Using VASP 6.6.1 with r2SCAN, we calculated the surface energy, mean nearest-neighbour distance, density of states near the Fermi level and work function of 11 films with (110) faces. Here are the numbers.

| crystal | crystal structure | film | surface energy (J/m²) | mean nearest-neighbour distance (Å) | DOS within 0.2 eV of the Fermi level (states/eV per atom) | work function (eV) |
|---|---|---|---|---|---|---|
| NiRu(110) | P4/mmm | 7.2 Å | 2.83 | 2.4853 | 1.604 | 5.0 |
| TaVRu2(110) | P4/mmm | 10.3 Å | 2.82 | 2.5692 | 0.955 | 4.7 |
| NbAlRu2(110) | Heusler | 4.3 Å | 2.64 | 2.5269 | 0.746 | 4.6 |
| HfRu(110) | CsCl type | 9.1 Å | 2.57 | 2.7178 | 0.567 | 4.5 |
| WSi2(110) | I4/mmm | 4.5 Å | 2.37 | 2.5339 | 0.616 | 4.4 |
| TiCu2AgW(110) | I4mm | 5.7 Å | 2.02 | 2.6078 | 1.160 | 4.2 |
| ZrTi2CN2(110) | I4mm | 4.4 Å | 1.64 | 2.0827 | 0.463 | 2.6 |
| MgIr2Si(110) | Heusler | 8.4 Å | 1.51 | 2.5269 | 0.456 | 4.5 |
| LiPd2Sn(110) | Heusler | 6.6 Å | 0.98 | 2.6309 | 0.412 | 4.1 |
| LiMgPdSn(110) | F-43m | 9.1 Å | 0.89 | 2.7155 | 0.317 | 3.6 |
| CaHg(110) | CsCl type | 7.9 Å | 0.67 | 3.2055 | 0.668 | 3.2 |

The highest density of states near the Fermi level in the table belongs to NiRu(110) (1.604 states/eV per atom), and the lowest to LiMgPdSn(110) (0.317 states/eV per atom). There is a tendency for a higher density of states near the Fermi level to come with a higher surface energy, with some exceptions. For CaHg(110) against ZrTi2CN2(110) it works the other way: the higher density of states near the Fermi level belongs to CaHg(110) (0.668 states/eV per atom against 0.463 states/eV per atom), but the surface energy of CaHg(110) is lower (0.67 J/m² against 1.64 J/m²).